# Volume per atom, elastic constant C44 and density of states near the Fermi level for a set of elemental crystals

Here we give the volume per atom, elastic constant C44 and density of states near the Fermi level of 10 elemental crystals. The values come from r2SCAN+rVV10 calculations in VASP.

| crystal | volume per atom (Å³) | C44 (GPa) | DOS within 0.2 eV of the Fermi level (states/eV per atom) |
|---|---|---|---|
| Sn (diamond) | 34.90 | 31.55 | 0.0 |
| Co (fcc) | 10.71 | 178.46 | 0.6 |
| Au (I4/mmm) | 17.53 | 34.58 | 0.3 |
| Os (hcp) | 14.00 | 274.10 | 0.6 |
| Ag (fcc) | 17.02 | 51.86 | 0.3 |
| In (bcc) | 26.11 | 7.88 | 0.4 |
| Mg (I4/mmm) | 22.29 | 36.05 | 0.4 |
| Cu (fcc) | 11.35 | 97.54 | 0.3 |
| Pb (diamond) | 40.90 | 13.72 | 0.2 |
| Al (hcp) | 15.91 | 20.96 | 0.4 |

Crystals with a higher elastic constant C44 mostly have a smaller volume per atom. There are exceptions. Al and Mg are a counterexample. With 36.05 GPa against 20.96 GPa, Mg has the higher elastic constant C44. But its volume per atom is larger: 22.29 Å³, against 15.91 Å³ for Al. The elastic constant C44 ranges from 7.88 GPa for In to 274.10 GPa for Os.